The table below lists the formation energy, bulk modulus and Young's modulus of 7 crystals of space group C2 that contain carbon, all calculated with PET-OMat-S in UPET 0.3.1.

| crystal | formation energy (eV/atom) | bulk modulus (GPa) | Young's modulus (GPa) |
|---|---|---|---|
| Hf2Nb4C5 | −0.736 | 221.57 | 367.99 |
| Hf2Nb4B2C3 | −0.675 | 202.05 | 345.96 |
| Hf2Nb4B3C2 | −0.625 | 197.79 | 338.06 |
| MgZn3C4N8 | −0.270 | 66.96 | 55.40 |
| Fe5NiC2 | 0.043 | 200.82 | 198.08 |
| Fe3Ni3C2 | 0.056 | 215.55 | 215.58 |
| GeSnPb6C4 | 1.172 | 55.88 | 69.28 |

The highest formation energy here belongs to GeSnPb6C4, at 1.172 eV/atom. The lowest formation energy belongs to Hf2Nb4C5, at −0.736 eV/atom. Broadly, the crystals with a higher formation energy are the ones with a lower Young's modulus, though there are exceptions.

It doesn't hold for Fe3Ni3C2 and MgZn3C4N8. With 0.056 eV/atom against −0.270 eV/atom, Fe3Ni3C2 has the higher formation energy of the two, yet its Young's modulus (215.58 GPa) is higher than that of MgZn3C4N8 (55.40 GPa). For the 3 crystals that contain niobium, the mean formation energy is −0.679 eV/atom. For all the others it is 0.250 eV/atom.